### Values of net spin moment per atom and formation energy for a set of crystals that contain technetium

For 12 crystals that contain technetium, I calculated the net spin moment per atom and formation energy with PBE+U in VASP 6.6.1, and the results are in the table below. Only the mean atomic mass is not a result of the calculations, since it follows from the formula.

```
crystal              mean atomic mass (u)  net moment per atom (μB)  formation energy (eV/atom)
Ba2MnTcO6 (I4/mmm)                   52.3                      0.00                      -2.601
VMnTc2O8 (Cmcm)                      35.7                      0.48                      -2.093
Mn2Tc2O7 (I4_1/amd)                  37.8                      0.00                      -1.921
Fe2Tc2O7 (I4_1/amd)                  38.0                      0.00                      -1.677
Co2Tc2O7 (I4_1/amd)                  38.5                      0.03                      -1.554
Co2TcO4 (Imma)                       39.8                      0.42                      -1.536
Ni2Tc2O7 (I4_1/amd)                  38.5                      0.00                      -1.483
GdAl8Tc4 (I4/mmm)                    58.5                      0.55                      -0.432
Gd2GaTc (P6_3cm)                    120.3                      3.63                      -0.179
EuTcGe (Pnma)                       107.2                      2.28                      -0.113
Gd2Mg17Tc4 (I-42m)                   48.5                      0.62                       0.119
Eu2ReTc3 (P6_3/mmc)                 130.2                      2.31                       0.391
```

- Broadly speaking, a crystal with a higher formation energy also has a larger net spin moment per atom, but the pattern is not strict.
- Ni2Tc2O7 doesn't follow this. Its formation energy is higher than that of VMnTc2O8 (-1.483 eV/atom against -2.093 eV/atom), yet its net spin moment per atom, 0.00 μB, is smaller than the 0.48 μB of VMnTc2O8.
- A mean net spin moment per atom of 0.13 μB holds for the 7 crystals that contain oxygen, compared with 1.88 μB for the others.